## Elastic constant C33 and product of resistivity and mean free path of crystals that contain palladium

The following table collects calculated values of the elastic constant C33 and product of resistivity and mean free path for 9 crystals that contain palladium. Each value was obtained with PBE, as implemented in VASP 6.6.1.

| crystal | C33 (GPa) | resistivity × mean free path (×10⁻¹⁶ Ω m²) |
|---|---|---|
| PdIr (P4/mmm) | 338.34 | 5.02 |
| CoNiPd (P3m1) | 331.80 | 6.15 |
| Fe2PdPt (P4/mmm) | 275.31 | 8.33 |
| NiPd (P-3m1) | 267.67 | 6.07 |
| PdPt (P4/mmm) | 258.52 | 4.27 |
| FePd (P4/mmm) | 252.46 | 8.07 |
| AuPd (P4/mmm) | 184.27 | 9.73 |
| MnPd (P4/mmm) | 163.71 | 10.90 |
| ZnPd (P4/mmm) | 160.93 | 11.44 |

The elastic constant C33 ranges from 160.93 GPa for ZnPd to 338.34 GPa for PdIr. A higher elastic constant C33 usually goes together with a smaller product of resistivity and mean free path in this table. CoNiPd and PdPt run against this tendency. CoNiPd has the higher elastic constant C33 (331.80 GPa against 258.52 GPa), yet its product of resistivity and mean free path is larger (6.15 ×10⁻¹⁶ Ω m² against 4.27 ×10⁻¹⁶ Ω m²).